# Table of formation energy, band gap and effective electron mass, crystals that contain scandium

For 14 crystals that contain scandium, the formation energy, band gap and effective electron mass were calculated with PBE using Quantum ESPRESSO 7.5. The results are collected in the following table. The column for mean atomic mass requires no calculation of the kind described above. It is determined by the formula.

| crystal | structure | formation energy (eV/atom) | band gap (eV) | mean atomic mass (u) | electron mass (mₑ) |
|---|---|---|---|---|---|
| YScGaN3 | I4mm | -1.094 | 0.6 | 40.93 | 0.172 |
| Sc2AlGaN4 | P-1 | -1.173 | 1.1 | 30.33 | 0.409 |
| YSc2Al2GaN6 | C2 | -1.191 | 1.2 | 32.21 | 0.422 |
| YSc2GaN4 | P4mm | -1.292 | 0.3 | 38.07 | 0.464 |
| Sc4AlInN6 | Cm | -1.352 | 0.8 | 33.81 | 0.399 |
| ScIn3Cu4O8 | C2/m | -1.428 | 0.6 | 48.22 | 0.529 |
| ScAlBi2O6 | Imm2 | -2.082 | 1.7 | 58.59 | 0.673 |
| LaScAs2O8 | I-4m2 | -2.179 | 3.3 | 38.48 | 0.548 |
| Sc2Al3GaIn2O12 | R3 | -2.561 | 3.3 | 33.11 | 0.375 |
| ScZn2Al3O8 | Cm | -2.576 | 2.8 | 27.48 | 0.368 |
| La2ScInO6 | R3 | -2.947 | 3.9 | 53.36 | 0.654 |
| BaSc2B2O7 | R32 | -2.970 | 4.3 | 30.07 | 0.636 |
| LuScTa2O8 | P2 | -3.237 | 4.2 | 59.15 | 1.860 |
| Sc3AlO6 | R3 | -3.341 | 4.4 | 25.78 | 2.522 |

The highest formation energy in the table belongs to YScGaN3, at -1.094 eV/atom. The lowest belongs to Sc3AlO6, at -3.341 eV/atom. There is a general tendency for the formation energy to be lower in crystals whose band gap is larger. Comparing YSc2Al2GaN6 with ScIn3Cu4O8 gives a counterexample. The band gap is larger for YSc2Al2GaN6 (1.2 eV against 0.6 eV), while the formation energy is higher (-1.191 eV/atom against -1.428 eV/atom). The comparison of Sc2AlGaN4 with YSc2GaN4 gives one more exception. Sc2AlGaN4 has the larger band gap (1.1 eV, against 0.3 eV for YSc2GaN4), while its formation energy of -1.173 eV/atom is nonetheless higher than the -1.292 eV/atom found for YSc2GaN4.